# Calculated defect formation energy, density of states near the Fermi level, outward shift of the neighbours and maximum shift of a host atom across point defects in crystals that contain sulfur

The table below collects the calculated defect formation energy, density of states near the Fermi level, outward shift of the neighbours and maximum shift of a host atom of 7 point defects in crystals that contain sulfur, obtained with PBE+D3(BJ) in the unnamed code.

| crystal | crystal structure | defect | defect formation energy (eV) | DOS within 0.4 eV of the Fermi level (states/eV per atom) | mean outward shift of neighbours (Å) | max. shift of a host atom (Å) |
|---|---|---|---|---|---|---|
| NbW2MoS8 | Pmm2 | S-on-W antisite (site 1 of 2), cell of 24 atoms | 4.575 | 0.19 | 0.06 | 0.15 |
| Ta2PdSe3S3 | Cm | Ta vacancy (next to 3 S and 4 Se), cell of 26 atoms | 5.777 | 0.26 | 0.08 | 0.58 |
| Pt2TeSe2S | P3m1 | S-on-Se antisite (site 2 of 2), cell of 24 atoms | -0.066 | 0.29 | -0.04 | 0.07 |
| TaWSe3S | P3m1 | Ta vacancy, cell of 23 atoms | 4.529 | 0.30 | 0.03 | 0.14 |
| TaMo3Se2S6 | Imm2 | S vacancy (next to 3 Mo), cell of 23 atoms | 3.540 | 0.31 | -0.02 | 0.04 |
| Nb2W2Se7S | P3m1 | W-on-Nb antisite (site 1 of 2), cell of 48 atoms | 0.753 | 0.35 | -0.04 | 0.07 |
| ReMo3S8 | Pmm2 | Mo vacancy (site 2 of 3), cell of 23 atoms | 4.676 | 0.37 | -0.08 | 0.12 |

As a rule, the defect formation energy tends to be higher where the maximum shift of a host atom is larger. An exception appears with the S-on-Se antisite in Pt2TeSe2S and the S vacancy in TaMo3Se2S6. Although the S-on-Se antisite in Pt2TeSe2S has the larger maximum shift of a host atom (0.07 Å against 0.04 Å), its defect formation energy of -0.066 eV is lower than the 3.540 eV of the S vacancy in TaMo3Se2S6. On average, the defect formation energy is 4.615 eV for the 3 crystals that contain tantalum, against 2.485 eV for the rest. The energies listed are for neutral defects, with atoms exchanged with the pure elements.